# Computed density of states near the Fermi level and work function of films that contain cadmium

The following table holds the density of states near the Fermi level and work function of 9 films that contain cadmium. All values come from calculations with PBE in SIESTA 5.4.2. The structures come from a prior relaxation with PBEsol.

| crystal | crystal structure | film | DOS within 0.2 eV of the Fermi level (states/eV per atom) | work function (eV) |
|---|---|---|---|---|
| CdAg3(0001) | P6_3/mmc | 4.7 Å | 0.3 | 4.390 |
| Al2CdPt(10-10) | P-3m1 | 14.2 Å | 0.3 | 3.830 |
| Sc2CdCu3Si3(10-10) | – | 11 Å, Cd at the surface | 0.5 | 4.190 |
| CdNiHg2Pb2(11-20) | R-3m | 9.3 Å | 0.5 | 3.598 |
| CaLaCd2(110) | – | 11 Å, Ca at the surface | 0.8 | 2.329 |
| Ta9Ga4Cd2(100) | – | 10 Å, Cd at the surface | 0.8 | 3.908 |
| CaLa2YCd4(110) | – | 11 Å, Y at the surface | 1.0 | 2.643 |
| CaLa2ScCd4(110) | – | 11 Å, Sc at the surface | 1.1 | 2.694 |
| Sc9InCd2(111) | – | 8 Å, Cd at the surface | 1.7 | 3.144 |

The density of states near the Fermi level and the work function tend to run in opposite directions: where the density of states near the Fermi level is higher, the work function is usually smaller. A case that does not fit is the comparison of Sc9InCd2(111) (density of states near the Fermi level 1.7 states/eV per atom, work function 3.144 eV) with CaLaCd2(110) (density of states near the Fermi level 0.8 states/eV per atom, work function 2.329 eV), where the higher density of states near the Fermi level is accompanied by a larger work function. Sc2CdCu3Si3(10-10) and Al2CdPt(10-10) also depart from the tendency. Sc2CdCu3Si3(10-10) has the higher density of states near the Fermi level of the two, at 0.5 states/eV per atom against 0.3 states/eV per atom, yet its work function of 4.190 eV is larger than the 3.830 eV of Al2CdPt(10-10). Grouping the 3 crystals that contain scandium gives a mean density of states near the Fermi level of 1.1 states/eV per atom. Outside this group the mean is 0.6 states/eV per atom.